# Crystals of space group P3m1: calculated band gaps

The band gaps given here for 10 crystals of space group P3m1 were obtained by calculation, with r2SCAN+D4 as the method and VASP as the code. Structural relaxation was carried out earlier with PBE+D3(BJ), and the relaxed structures served as input for these calculations. The mean atomic mass is taken from the chemical formula and does not depend on the calculations.

| crystal | band gap (eV) | mean atomic mass (u) |
|---|---|---|
| AuBiNF | 0.00 | 110 |
| InBP2 | 0.00 | 47 |
| CuSbI2Cl2 | 0.00 | 85 |
| BSbP2 | 0.00 | 49 |
| GaIn3Te2Se2 | 0.19 | 103 |
| GaIn3Te4 | 0.39 | 116 |
| Al4TeSe2S | 0.86 | 53 |
| GaIn3Se2S2 | 1.04 | 80 |
| Al4Te2SeS | 1.20 | 59 |
| Al2Ga2Se3S | 1.42 | 58 |

For the 4 entries that contain sulfur, the band gap averages 1.13 eV, compared with 0.10 eV for all other entries. No clear connection between the band gap and the mean atomic mass can be seen in these results.

The calculations say nothing about whether each of these crystals can be made, and a number of them exist only on paper.